Results for crystals that contain silver: formation energy, density and volume per atom

The values of formation energy, density and volume per atom shown here for 9 crystals that contain silver were obtained from calculations with LDA, run in VASP.

```
crystal,structure,formation energy (eV/atom),density (g/cm³),volume per atom (Å³)
CrAg3BrO4,P4/nmm,-1.08,6.333,15.13
AgAuHgSiS4,I-4,-0.34,6.524,21.05
LaAgTeO,P3m1,-1.62,6.625,24.46
NaAg2Au2P4,P-3m1,0.03,7.014,19.90
ZnAg,CsCl type,-0.06,9.844,14.61
Cu5Ag3,I4/mmm,0.11,10.251,12.99
Ag3Sb,Cu3Au type,0.03,10.289,17.97
Ag3Ru7,P-6m2,0.10,12.307,13.91
In2AgAu2,P3m1,0.04,12.533,19.38
```

In most pairs of crystals, the one with the higher density also has the higher formation energy. The comparison of In2AgAu2 with Cu5Ag3 runs against the tendency: the density of In2AgAu2 is higher (12.533 g/cm³ against 10.251 g/cm³), whereas its formation energy is lower (0.04 eV/atom against 0.11 eV/atom). For AgAuHgSiS4 and LaAgTeO, the density is nearly equal (6.524 g/cm³ against 6.625 g/cm³), whereas the formation energy differs markedly (-0.34 eV/atom against -1.62 eV/atom).